Calculated shear modulus, volume per atom and elastic constant C33 of crystals of space group R3m

Below are 11 crystals of space group R3m with their shear modulus, volume per atom and elastic constant C33. Every value comes from a PBE calculation in VASP 6.6.1.

\begin{tabular}{lrrr}
\hline
crystal & shear modulus (GPa) & volume per atom (Å³) & C33 (GPa) \\
\hline
HgCdTe2 & 13.0 & 36.6 & 58.83 \\
SnPbTeS & 9.0 & 30.0 & 39.61 \\
MgHg4S5 & 16.0 & 26.2 & 83.23 \\
AgSbS2 & 15.4 & 24.1 & 124.33 \\
Ga5SbAs2P2 & 15.9 & 23.7 & 130.70 \\
Zn4CdSeS4 & 26.4 & 21.9 & 123.17 \\
Al5As2P3 & 44.0 & 21.9 & 152.24 \\
GeS & 26.3 & 21.0 & 33.87 \\
GaAlP2 & 49.2 & 20.9 & 163.34 \\
ZrHfNi2Sn2 & 75.0 & 19.2 & 217.78 \\
ScInCdO4 & 36.2 & 14.2 & 216.37 \\
\hline
\end{tabular}

- HgCdTe2 has the largest volume per atom in the table, 36.6 Å³, and ScInCdO4 has the smallest, at 14.2 Å³.
- There is a tendency for the shear modulus to be lower in crystals whose volume per atom is larger.
- The tendency does not hold for GaAlP2 and ScInCdO4. The volume per atom of GaAlP2 is larger (20.9 Å³ against 14.2 Å³), but its shear modulus is higher (49.2 GPa against 36.2 GPa).

PBE usually gives volumes slightly larger than measured, and so densities slightly too low.